### Computed net spin moment per atom and volume per atom of selected crystals that contain cobalt

Below are the net spin moment per atom and volume per atom of 10 crystals that contain cobalt. All values were calculated with PBEsol in VASP 6.6.1.

```
crystal       structure  net moment per atom (μB)  volume per atom (Å³)
ZnFeCo2         Heusler                     1.186                11.022
Co3NiIr2           C2/m                     0.896                11.800
CoAg             P4/nmm                     0.793                13.590
CoAg3              Imm2                     0.397                15.205
Mg2CdCoO4            Pm                     0.379                12.772
CoCu3          P6_3/mmc                     0.327                11.139
FeCo2Sn3           Cmmm                     0.268                16.606
Fe5CoNi2B8           Pm                     0.227                 7.684
MnAl5Co2CuPt         Pm                     0.172                12.359
Hf2CoPt3Si4        C222                     0.064                14.942
```

Among these crystals, the net spin moment per atom is largest for ZnFeCo2 (1.186 μB) and smallest for Hf2CoPt3Si4 (0.064 μB). The volume per atom does not follow the net spin moment per atom in any clear way for these crystals.